Below are mean nearest-neighbour distance, degree of spin polarisation near the Fermi level, density and formation energy for 6 crystals that contain selenium, as obtained from calculations with r2SCAN+rVV10 in the unnamed plane-wave code.

\begin{tabular}{lrrrr}
\hline
crystal & mean nearest-neighbour distance (Å) & degree of spin polarisation (\%) & density (g/cm³) & formation energy (eV/atom) \\
\hline
Ga2Fe2Se5 (P-3m1) & 2.446 & 90.53 & 5.431 & -0.44 \\
V2TeSe2S (P3m1) & 2.486 & 80.37 & 5.473 & -0.81 \\
VSnSe4 (P-3m1) & 2.612 & 73.78 & 5.732 & -0.58 \\
Ti2CrSe2S4 (P3m1) & 2.426 & 58.11 & 4.115 & -1.24 \\
Ti2VSe2S4 (P3m1) & 2.427 & 56.87 & 4.071 & -1.33 \\
Ti2MnSe2S4 (P3m1) & 2.421 & 5.87 & 4.058 & -1.27 \\
\hline
\end{tabular}

A higher formation energy mostly goes with a higher degree of spin polarisation near the Fermi level in this table. VSnSe4 and V2TeSe2S do not follow this tendency. VSnSe4 has the higher formation energy (−0.58 eV/atom against −0.81 eV/atom), but its degree of spin polarisation near the Fermi level is lower (73.78 % against 80.37 %). Of all entries, Ga2Fe2Se5 shows the highest degree of spin polarisation near the Fermi level (90.53 %) and Ti2MnSe2S4 the lowest (5.87 %). The 3 crystals that contain titanium have a mean degree of spin polarisation near the Fermi level of 40.28 %. For the others the mean is 81.56 %.